## Table of mean nearest-neighbour distance, formation energy and density for crystals that contain oxygen

This page collects the calculated mean nearest-neighbour distance, formation energy and density of 13 crystals that contain oxygen, obtained with RPBE in Quantum ESPRESSO 7.5.

| crystal | mean nearest-neighbour distance (Å) | formation energy (eV/atom) | density (g/cm³) |
|---|---|---|---|
| ZnAl2O4 (spinel) | 1.95 | -2.438 | 4.36 |
| YScAl2O6 (R32) | 1.96 | -3.022 | 4.58 |
| CdAl2O4 (spinel) | 2.00 | -2.251 | 4.93 |
| ScAlO3 (R-3c) | 1.94 | -2.976 | 4.01 |
| SrTi2PbO6 (Fm-3m) | 2.16 | -2.552 | 6.39 |
| ZnO (P4_2/mnm) | 2.00 | -1.323 | 5.01 |
| Al2SeO2 (I4/mmm) | 2.16 | -1.627 | 4.24 |
| Ga2CdO4 (spinel) | 2.07 | -1.485 | 6.13 |
| In2CdO4 (spinel) | 2.23 | -1.331 | 6.52 |
| ZnO (rock salt) | 2.19 | -1.163 | 6.40 |
| YAlO3 (R-3c) | 1.99 | -3.094 | 5.13 |
| MgAl2O4 (spinel) | 1.95 | -2.791 | 3.40 |
| ZnO (zinc blende) | 2.03 | -1.330 | 5.25 |

Crystals with a larger mean nearest-neighbour distance mostly have a higher density as well. Compare Al2SeO2 and YAlO3: the mean nearest-neighbour distance of Al2SeO2 is larger (2.16 Å against 1.99 Å), but its density is lower (4.24 g/cm³ against 5.13 g/cm³).